The table below lists the minimum optical phonon frequency, mean nearest-neighbour distance, density and maximum zone-centre phonon frequency without LO shift of 15 crystals that contain niobium, as calculated with MACE-MPA-0 in MACE.

| crystal | structure | min. optical phonon at Γ (cm⁻¹) | mean nearest-neighbour distance (Å) | density (g/cm³) | max. phonon at Γ, no LO shift (cm⁻¹) |
|---|---|---|---|---|---|
| NbW3 | Cmmm | 88.65 | 2.751 | 16.2 | 219.4 |
| TiTaNbC3 | Imm2 | 143.28 | 2.200 | 9.1 | 660.5 |
| NbAlRu2 | Heusler | 204.00 | 2.683 | 9.0 | 316.6 |
| Ta2NbSi4Ge2 | C2 | 113.68 | 2.617 | 8.7 | 348.3 |
| NbCo2MoSi2 | Pmn2_1 | 127.45 | 2.376 | 7.8 | 403.2 |
| TaNbO4 | Cmmm | 86.38 | 2.020 | 7.7 | 618.3 |
| NbRuN2 | P3m1 | 48.78 | 1.984 | 7.4 | 453.4 |
| Ba2NbBiO6 | I4/m | -44.18 | 2.222 | 6.8 | 709.0 |
| TiNbC | R3m | 181.96 | 2.140 | 6.2 | 564.1 |
| NbAl6W | Cmmm | 93.57 | 2.645 | 6.1 | 368.0 |
| Li2Nb2PbO7 | I4/mmm | -143.30 | 2.068 | 5.8 | 762.3 |
| SrNbCrGeO6 | F-43m | -208.78 | 2.157 | 5.2 | 847.4 |
| NbSiC2 | P-4m2 | 167.65 | 1.941 | 4.9 | 515.3 |
| NbGeAsO6 | P312 | -122.48 | 1.953 | 4.8 | 667.1 |
| NbSi6C7 | R3m | 82.24 | 1.916 | 3.7 | 854.3 |

On the whole, crystals with a larger mean nearest-neighbour distance also have a higher density. One exception is NbAl6W. Its mean nearest-neighbour distance of 2.645 Å exceeds the 2.200 Å of TiTaNbC3, while its density, at 6.1 g/cm³, is lower than that of TiTaNbC3, at 9.1 g/cm³. Where the table lists a negative phonon frequency, the frequency is in fact imaginary. We conclude that the structure, as given, is not stable.